For 14 crystals that contain phosphorus, the table gives mean nearest-neighbour distance and density. The values come from optB86b-vdW calculations that I run in VASP.

```
crystal,mean nearest-neighbour distance (Å),density (g/cm³)
InBPN (P-6m2),1.978,4.107
Ga2PN (P-6m2),2.124,4.453
Al2Ga2Sb2PN (P2),2.223,4.655
In4PN3 (P-43m),2.248,6.122
Ru4GeP (P4mm),2.340,9.921
AlGa3P4 (P3m1),2.369,3.641
CdGeP2 (R3m),2.390,4.352
Ru2P (antifluorite),2.394,9.165
TaNb4P5 (C2/m),2.484,7.163
Al2In2As3P (R3m),2.499,4.438
WMoP2I2 (Pmc2_1),2.538,7.447
BaInP (I4_1md),2.864,5.232
Hf2Sn2PI (P4mm),2.868,9.302
Cs4CdAsP (R3m),3.114,3.924
```

The mean nearest-neighbour distance ranges from 1.978 Å for InBPN up to 3.114 Å for Cs4CdAsP. Between the mean nearest-neighbour distance and the density, this table shows no clear relation. Compare TaNb4P5 and Al2In2As3P. Their mean nearest-neighbour distance is nearly equal, 2.484 Å against 2.499 Å, yet the density is 7.163 g/cm³ for the one and 4.438 g/cm³ for the other.